Each row gives the calculated defect formation energy, maximum shift of a host atom and outward shift of the neighbours for one of 9 point defects in crystals that contain nitrogen. The calculations used PBEsol, run in the unnamed code.

\begin{tabular}{lrrrrr}
\hline
crystal & crystal structure & defect & defect formation energy (eV) & max. shift of a host atom (Å) & mean outward shift of neighbours (Å) \\
\hline
MgGa2GeN4 & I-4 & Ge-on-Ga antisite (site 1 of 2), cell of 40 atoms & 1.986 & 0.1 & -0.057 \\
Hf2CN & R-3m & N-on-C antisite, cell of 52 atoms & -1.679 & 0.0 & 0.015 \\
Hf4N3 & I4/mmm & N vacancy (site 2 of 2), cell of 34 atoms & 0.189 & 0.0 & 0.017 \\
ScGaN2 & R-3m & N vacancy, cell of 27 atoms & 3.325 & 0.1 & 0.047 \\
Ta4SeS3N4 & I4mm & N vacancy, cell of 23 atoms & 1.250 & 0.1 & 0.047 \\
YScInN3 & I4mm & N vacancy (next to 1 In, 4 Sc and 1 Y), cell of 29 atoms & 2.501 & 0.4 & 0.056 \\
Zr4CN3 & C2/m & Zr vacancy (next to 2 C and 4 N), cell of 31 atoms & 6.174 & 0.1 & 0.091 \\
Hf5C2N3 & R-3m & Hf vacancy (next to 6 C), cell of 29 atoms & 8.143 & 0.1 & 0.099 \\
Sc3InN4 & R-3m & Sc vacancy (site 1 of 2), cell of 31 atoms & 9.795 & 0.1 & 0.135 \\
\hline
\end{tabular}

- The largest outward shift of the neighbours in the table belongs to the Sc vacancy in Sc3InN4 (0.135 Å), the smallest to the Ge-on-Ga antisite in MgGa2GeN4 (-0.057 Å).
- The outward shift of the neighbours and the defect formation energy broadly increase together across the table.
- The trend does not hold for the N vacancy in Hf4N3 against the Ge-on-Ga antisite in MgGa2GeN4. Although the N vacancy in Hf4N3 has a larger outward shift of the neighbours, 0.017 Å compared with -0.057 Å, its defect formation energy of 0.189 eV is lower than the 1.986 eV of the Ge-on-Ga antisite in MgGa2GeN4.

All defects are taken as neutral, and their energies are for atoms exchanged with the pure elements.